**Films with (010) faces and their calculated ionisation energy and electron affinity**

Calculations with PBE in Quantum ESPRESSO supply the ionisation energy and electron affinity of 9 films with (010) faces, and these values make up the table below.

```
crystal           crystal structure              film  ionisation energy (eV)  electron affinity (eV)
YScN2(010)                     C2/m             6.7 Å                     3.1                   2.059
ScAlGaN3(010)                  Imm2             4.4 Å                     4.4                   2.567
ZnCd3Te2Se2(010)                 Cm             4.4 Å                     5.6                   3.609
MgZnO2(010)                      Cm             6.6 Å                     5.7                   3.613
Al2GaAsP2(010)                 Imm2             3.9 Å                     5.6                   3.699
GaIn2AsP2(010)                 Imm2             8.3 Å                     5.0                   4.075
Ga3AlN4(010)                     Cm             4.8 Å                     5.5                   4.127
GeSn(010)                      Imm2  13.1 Å, H-capped                     4.4                   4.285
AlGa2As3(010)                  Imm2             6.1 Å                     5.2                   4.836
```

No clear tendency links the ionisation energy with the electron affinity in this set of crystals. Of the crystals in the table, MgZnO2(010) has the highest ionisation energy, at 5.7 eV, and YScN2(010) the lowest, at 3.1 eV.